# Table of elastic constant C13, density, elastic constant C44 and elastic constant C33 for crystals of space group P3m1

Calculated values only: elastic constant C13, density, elastic constant C44 and elastic constant C33 of 16 crystals of space group P3m1, obtained with the unnamed plane-wave code at the PBE+D3(BJ) level.

| crystal | C13 (GPa) | density (g/cm³) | C44 (GPa) | C33 (GPa) |
|---|---|---|---|---|
| Cd2BrCl3 | 9.63 | 4.37 | 5.33 | 19.68 |
| Sn3SeS5 | 14.04 | 4.77 | 11.02 | 29.69 |
| Ga2Tl2Se3S | 12.01 | 6.32 | 8.53 | 38.88 |
| Zr2SeS3 | 9.14 | 4.41 | 12.89 | 46.21 |
| ZrHf3P4I4 | 7.66 | 6.65 | 14.26 | 48.05 |
| WMoSeS3 | 11.22 | 7.02 | 21.70 | 65.74 |
| Hf4SeS7 | 7.94 | 6.39 | 12.00 | 42.34 |
| AlGaTe2 | 9.79 | 4.85 | 10.20 | 33.62 |
| In8Se5S3 | 13.63 | 5.17 | 10.58 | 34.62 |
| PtSeS | 38.93 | 9.20 | 49.48 | 52.91 |
| PtW3Se6S2 | 17.16 | 9.19 | 20.02 | 61.58 |
| Al4Se3S | 9.49 | 3.29 | 8.48 | 36.99 |
| Zr2Te3Se | 16.86 | 6.34 | 6.37 | 42.17 |
| MgCdPI | 7.96 | 4.01 | 1.16 | 30.22 |
| Ga3InTe4 | 11.62 | 5.54 | 12.34 | 32.95 |
| ZrNb2SnS8 | 10.84 | 4.46 | 15.58 | 48.61 |

At 9.20 g/cm³, the density of PtSeS is the highest in the set, while Al4Se3S sits at the bottom with 3.29 g/cm³. The density mostly follows the elastic constant C33: the higher the one, the higher the other, with some exceptions. Compare Zr2SeS3 with Ga3InTe4. The elastic constant C33 of Zr2SeS3 is 46.21 GPa, that of Ga3InTe4 32.95 GPa, and yet the density of Zr2SeS3 (4.41 g/cm³) is lower than that of Ga3InTe4 (5.54 g/cm³).